## Electron affinity, minimum direct gap and ionisation energy of films with (001) faces

The table below lists 8 films with (001) faces with their electron affinity, minimum direct gap and ionisation energy, all calculated with TPSS in VASP. The crystal structures used here had been relaxed beforehand with r2SCAN.

| crystal | crystal structure | film | electron affinity (eV) | minimum direct gap (eV) | ionisation energy (eV) |
|---|---|---|---|---|---|
| BeO(001) | P4_2/mnm | 8.1 Å | 1.33 | 5.7 | 6.98 |
| HfSnO4(001) | P2_1/m | 13.6 Å | 4.23 | 2.4 | 6.62 |
| In2AsP(001) | P2_13 | 11.1 Å | 4.29 | 0.6 | 4.91 |
| SiO2(001) | P4_12_12 | 5.3 Å | 4.29 | 3.7 | 7.98 |
| MgTe(001) | rock salt | 17.9 Å | 4.15 | 1.0 | 4.96 |
| CsReO4(001) | I4_1/amd | 14.7 Å | 3.07 | 4.3 | 7.38 |
| TaNO(001) | P2_1/c | 10.3 Å | 4.91 | 2.0 | 6.90 |
| SrZrO3(001) | Pnma | 8.6 Å | 2.04 | 3.7 | 5.73 |

There is a general tendency for the ionisation energy to be higher in crystals whose minimum direct gap is larger. An exception appears with BeO(001) and SiO2(001). The ionisation energy of BeO(001) is lower (6.98 eV, against 7.98 eV for SiO2(001)), even though BeO(001) has the larger minimum direct gap (5.7 eV, against 3.7 eV). BeO(001) has the largest minimum direct gap of the table, 5.7 eV. At the other end is In2AsP(001), with 0.6 eV.